The table below holds the maximum gap near the Fermi level and change in volume per atom for 9 point defects in crystals that contain strontium. All values are computed with HISS in the unnamed plane-wave code.

```
crystal    crystal structure                      defect  max. gap near the Fermi level (eV)  change in volume (%)
SrHfO3                I4/mcm   K-doped, cell of 30 atoms                                 6.2                   0.9
SrZrTeO6                P312  Hf-doped, cell of 54 atoms                                 5.8                  -0.1
SrWO4                 I4_1/a   K-doped, cell of 24 atoms                                 5.5                   2.5
SrO2                    Cmcm                    6.25% Ba                                 5.4                   1.3
SrTiO3                I4/mcm  Mg-doped, cell of 40 atoms                                 4.4                  -1.6
SrSnO3                  Imma                     16.7% S                                 3.0                  12.1
Sr3V2O8                 R-3m   P-doped, cell of 52 atoms                                 2.3                   4.1
SrZrO3                  Pnma                     8.33% P                                 2.0                   7.9
SrAgBiSe3             P2_1/m  Sn-doped, cell of 24 atoms                                 0.7                  -0.6
```

Knowing the maximum gap near the Fermi level of a crystal in this table tells little about its change in volume per atom. In this table SrSnO3 with 16.7% S reaches the largest change in volume per atom, 12.1 %, while Mg-doped SrTiO3 has the smallest change in volume per atom, -1.6 %.